### Table of work function, density of states near the Fermi level, mean nearest-neighbour distance and surface energy for films that contain yttrium

The table lists work function, density of states near the Fermi level, mean nearest-neighbour distance and surface energy for 9 films that contain yttrium. All values were calculated with PBEsol in GPAW 26.7.0.

```
crystal       crystal structure    film  work function (eV)  DOS within 0.2 eV of the Fermi level (states/eV per atom)  mean nearest-neighbour distance (Å)  surface energy (J/m²)
Y2In(11-20)            P6_3/mmc  10.6 Å                 3.5                                                      1.156                               3.1653                    1.0
YIn3(111)            Cu3Au type   5.3 Å                 3.6                                                      0.778                               3.0052                    0.9
YS(001)               rock salt  21.8 Å                 2.5                                                      0.405                               2.6860                    0.7
YAlSi(110)                 Cmcm   3.7 Å                 3.2                                                      0.793                               2.6553                    1.6
YNi(010)                   Pnma   8.1 Å                 3.5                                                      0.749                               2.5446                    1.5
YCuAs2(100)              P4/nmm   7.7 Å                 4.0                                                      0.359                               2.5333                    1.3
YCo2Ge2(100)             I4/mmm   3.9 Å                 4.3                                                      0.936                               2.3934                    1.8
YB12(001)                 Fm-3m   7.5 Å                 5.3                                                      0.308                               1.7495                    4.0
YC2(100)                 I4/mmm   7.2 Å                 3.4                                                      0.335                               1.6847                    1.4
```

The density of states near the Fermi level follows the mean nearest-neighbour distance in most cases. A larger mean nearest-neighbour distance tends to mean a higher density of states near the Fermi level. An example that breaks the trend is YS(001), whose mean nearest-neighbour distance of 2.6860 Å is larger than the 2.3934 Å of YCo2Ge2(100), but whose density of states near the Fermi level of 0.405 states/eV per atom is lower than the 0.936 states/eV per atom of YCo2Ge2(100).

Density of states near the Fermi level ranges from 0.308 states/eV per atom for YB12(001) to 1.156 states/eV per atom for Y2In(11-20). YNi(010) and YCuAs2(100) have nearly the same mean nearest-neighbour distance, 2.5446 Å and 2.5333 Å. Their density of states near the Fermi level differs clearly: 0.749 states/eV per atom for YNi(010), 0.359 states/eV per atom for YCuAs2(100).